# Formation energy, band gap and lattice parameter a: results for crystals of space group F-43m that contain oxygen

Here are the calculated formation energy, band gap and lattice parameter a of 12 crystals of space group F-43m that contain oxygen. Method: PBEsol, run in VASP. Band gaps calculated with PBEsol tend to be smaller than measured ones.

```
crystal,formation energy (eV/atom),band gap (eV),a (Å)
BaSrSnPbO6,-2.0130,0.000,8.362
BaSrTiPbO6,-2.4878,1.699,8.188
ZrSiO4,-3.0640,5.018,8.252
Mn4FeCuO8,-1.5161,0.000,8.158
HfZn4SnO8,-1.8708,0.978,8.649
MgAl4CuO8,-2.7295,0.000,8.097
ZnIn4NiO8,-1.4194,0.000,8.917
KBaZrNbO6,-3.0486,2.291,8.182
AlGaRu4O8,-1.1445,0.000,8.393
Zr6SnPbO8F12,-3.4047,2.394,10.887
CaRuPbBiO6,-1.3508,0.000,8.320
KLaHfSnO6,-2.7443,3.057,8.132
```

The band gap and the formation energy mostly run against each other: a larger band gap usually means a lower formation energy. HfZn4SnO8 is an exception. Its band gap is larger than that of MgAl4CuO8 (0.978 eV against 0.000 eV), but its formation energy is higher (−1.8708 eV/atom against −2.7295 eV/atom). The highest formation energy is found for AlGaRu4O8 (−1.1445 eV/atom), the lowest formation energy for Zr6SnPbO8F12 (−3.4047 eV/atom). For the 3 crystals that contain zirconium, the formation energy averages −3.1724 eV/atom. The remaining crystals average −1.9196 eV/atom.